We used VASP with PBEsol to calculate the lattice parameter a and band gap of 12 crystals of space group F-43m that contain oxygen. The table shows what came out. Unlike the other columns, the mean atomic mass is taken from the formula and not from the calculations.

| crystal | a (Å) | mean atomic mass (u) | band gap (eV) |
|---|---|---|---|
| KLaHfBiO6 | 8.3967 | 66.1 | 0.0 |
| BaCoWSnO6 | 7.9603 | 59.5 | 0.0 |
| NaSrHfBiO6 | 8.2143 | 59.4 | 1.7 |
| SrLiHfBiO6 | 8.1967 | 57.8 | 1.7 |
| KLaZrBiO6 | 8.4318 | 57.4 | 0.0 |
| KLaTiBiO6 | 8.1862 | 53.1 | 0.0 |
| CaLaAgTeO6 | 8.2105 | 51.0 | 0.0 |
| Zn8SeS6O | 10.5980 | 50.6 | 0.6 |
| SrCaHfNbO6 | 8.0766 | 49.5 | 0.0 |
| CaHfTiSnO6 | 7.9491 | 48.1 | 2.3 |
| ZnCdFe4O8 | 8.5023 | 37.8 | 0.0 |
| SrMgZrVO6 | 7.8725 | 35.0 | 0.0 |

In this table we could not see any clear relation between the mean atomic mass and the lattice parameter a. In KLaTiBiO6 8.1862 Å, KLaZrBiO6 8.4318 Å, KLaHfBiO6 8.3967 Å, only one element is replaced, each time by the one below it in the same group, yet the lattice parameter a shows no steady trend.